Crystals of four elements and their calculated mean nearest-neighbour distance, formation energy and band gap

Listed below are 11 crystals of four elements together with their mean nearest-neighbour distance, formation energy and band gap. These quantities were computed at the r2SCAN level, and the unnamed code was used for all calculations.

\begin{tabular}{lrrr}
\hline
crystal & mean nearest-neighbour distance (Å) & formation energy (eV/atom) & band gap (eV) \\
\hline
MgCu2SiSe4 (I-42m) & 2.366 & -0.64 & 1.24 \\
YSc2AlN4 (I4/mmm) & 2.142 & -1.76 & 0.76 \\
AlIn2SbAs2 (Cm) & 2.565 & -0.37 & 0.49 \\
Sr4RhSbO8 (C2/m) & 2.123 & -2.41 & 0.28 \\
SiGeSnPb5 (P222) & 2.795 & 0.26 & 0.00 \\
In4SbP2N (Cm) & 2.408 & -0.14 & 0.00 \\
Ta4Fe2IrOs (R-3m) & 2.702 & -0.27 & 0.00 \\
MgCdPb2Sb4 (I-4) & 2.850 & -0.07 & 0.00 \\
Ga2InBi2P (P3m1) & 2.601 & -0.04 & 0.00 \\
CaLaRu2O6 (Fm-3m) & 2.126 & -2.10 & 0.00 \\
MgCd3Cu2O6 (P31m) & 2.001 & -1.14 & 0.00 \\
\hline
\end{tabular}

The mean nearest-neighbour distance ranges from 2.001 Å for MgCd3Cu2O6 to 2.850 Å for MgCdPb2Sb4. Crystals with a larger mean nearest-neighbour distance tend to have a higher formation energy as well. Contrary to this tendency, CaLaRu2O6 has a larger mean nearest-neighbour distance than MgCd3Cu2O6 (2.126 Å against 2.001 Å), while its formation energy is lower (−2.10 eV/atom against −1.14 eV/atom).